# The volume per atom and elastic constant C12 of crystals of two elements from calculations

The table lists the volume per atom and elastic constant C12 of 10 crystals of two elements. We calculate all values with PBE in VASP.

| crystal | volume per atom (Å³) | C12 (GPa) |
|---|---|---|
| SrTe2 (Pa-3) | 41.8 | 18.74 |
| RbCl (rock salt) | 37.6 | 5.42 |
| CsF (rock salt) | 28.6 | 12.31 |
| SrSi2 (P4_332) | 23.6 | 46.99 |
| Si5Ge (P3m1) | 20.9 | 44.57 |
| Zn2Pt (antifluorite) | 17.8 | 97.74 |
| Zn3Au (Cu3Au type) | 15.5 | 82.15 |
| TaCu (P4/mmm) | 15.2 | 160.92 |
| AlCo3 (Cu3Au type) | 11.4 | 179.18 |
| SnC7 (P-43m) | 8.1 | 145.79 |

The elastic constant C12 ranges from 5.42 GPa for RbCl up to 179.18 GPa for AlCo3. The volume per atom and the elastic constant C12 mostly move in opposite directions: a larger volume per atom usually comes with a lower elastic constant C12. The trend breaks for SrTe2 and RbCl. Although the volume per atom of SrTe2 is larger (41.8 Å³, compared with 37.6 Å³ for RbCl), the elastic constant C12 of SrTe2 is higher (18.74 GPa, compared with 5.42 GPa).